**Calculated density, shear modulus and minimum optical phonon frequency for crystals that contain magnesium**

Here are 15 crystals that contain magnesium. The density, shear modulus and minimum optical phonon frequency in each row come from MACE-MPA-0+D3(BJ) calculations run in MACE.

| crystal | structure | density (g/cm³) | shear modulus (GPa) | min. optical phonon at Γ (cm⁻¹) |
|---|---|---|---|---|
| MgBeCd2Te4 | Cm | 5.15 | 14 | 24 |
| MgZnCdSe3 | P3m1 | 4.70 | 16 | 30 |
| Mg3ZnSe4 | P3m1 | 3.73 | 18 | 38 |
| MgZnI4 | P2/m | 5.09 | 11 | 43 |
| MgZnCdO3 | Cmc2_1 | 5.22 | 29 | 51 |
| Mg2SnTe3 | Immm | 5.58 | 26 | 54 |
| MgSnS2 | I4mm | 4.11 | 21 | 54 |
| MgZn4O5 | R3m | 5.02 | 41 | 57 |
| Mg2Zn3O5 | Imm2 | 4.48 | 43 | 81 |
| Mg3Zn2O5 | R-3m | 4.91 | 92 | 98 |
| CaMgO4 | P2_1/c | 3.15 | 41 | 118 |
| Mg2TiGeO6 | R3 | 4.35 | 88 | 187 |
| MgSiO3 | R32 | 3.82 | 125 | 213 |
| MgTiO3 | R3c | 3.86 | 81 | 234 |
| MgH2O2 | P-3m1 | 2.42 | 48 | 282 |

The shear modulus ranges from 11 GPa for MgZnI4 up to 125 GPa for MgSiO3. Crystals with a higher shear modulus mostly have a higher minimum optical phonon frequency too. Compare Mg3Zn2O5 and MgH2O2. The shear modulus of Mg3Zn2O5 is higher, 92 GPa against 48 GPa, but its minimum optical phonon frequency is lower: 98 cm⁻¹ against 282 cm⁻¹. Split the table: 9 crystals contain oxygen. Their mean shear modulus is 65 GPa, against 18 GPa for the rest. Some of these crystals exist only on paper, and calculations like these do not tell whether all of them can be made.